Table of outward shift of the neighbours, density of states near the Fermi level and defect formation energy: point defects in crystals that contain tantalum

This table holds outward shift of the neighbours, density of states near the Fermi level and defect formation energy of 7 point defects in crystals that contain tantalum. Each value is a PBE result from the unnamed code.

| crystal | crystal structure | defect | mean outward shift of neighbours (Å) | DOS within 0.4 eV of the Fermi level (states/eV per atom) | defect formation energy (eV) |
|---|---|---|---|---|---|
| TaW2N3 | P-6m2 | N vacancy (next to 6 W), cell of 23 atoms | -0.03 | 0.29 | -0.497 |
| Ta2NbCN2 | Pm | C vacancy, cell of 35 atoms | 0.02 | 0.20 | 1.044 |
| Sc5Ta5Ge6 | Pm | Ge vacancy (site 1 of 6), cell of 31 atoms | -0.01 | 0.68 | 3.351 |
| ScTaFe3Pt3 | P-4m2 | Fe vacancy (next to 4 Fe, 4 Pt and 4 Ta), −1% biaxial strain in the (001) plane, cell of 31 atoms | 0.00 | 0.67 | 1.623 |
| TiTaAlC | P6_3mc | Ta-on-Ti antisite, cell of 32 atoms | 0.01 | 0.34 | 0.419 |
| TaWN2 | Imm2 | Ta-on-W antisite, cell of 32 atoms | 0.01 | 0.35 | -2.097 |
| TaSi3Ge2C2 | Pm | Si-on-Ge antisite (2-fold site), cell of 32 atoms | -0.06 | 0.21 | 0.162 |

The outward shift of the neighbours ranges from -0.06 Å for the Si-on-Ge antisite in TaSi3Ge2C2 to 0.02 Å for the C vacancy in Ta2NbCN2. Across these crystals, density of states near the Fermi level does not follow outward shift of the neighbours in any clear way. For these energies, the defects carry no charge and atoms are exchanged with the pure elements.